Results for crystals that contain oxygen: minimum direct gaps

We calculate minimum direct gaps for 9 crystals that contain oxygen with HSE06, running VASP 6.6.1, and list the results below. We take structures that were relaxed beforehand with r2SCAN+D3(BJ), not with the method of these calculations. Unlike the other columns, the mean atomic mass is read off the formula rather than computed.

```
crystal           mean atomic mass (u)  minimum direct gap (eV)
FeO4 (C2/c)                         24                     1.65
ZnSnO2 (P4mm)                       54                     1.89
NbAuSe2O7 (Cmcm)                    51                     1.93
MgSn3O4 (P4mm)                      56                     2.39
HgO (P3_221)                       108                     2.42
WO3 (Cmcm)                          58                     2.72
NbAgSe2O7 (Cmcm)                    43                     2.78
LiNbSe2O7 (Cmcm)                    34                     3.54
MgGeO3 (P4mm)                       29                     4.41
```

In this table the minimum direct gap and the mean atomic mass show no clear relation. The minimum direct gap hardly separates MgSn3O4 (2.39 eV) from HgO (2.42 eV). The mean atomic mass does, with 56 u against 108 u.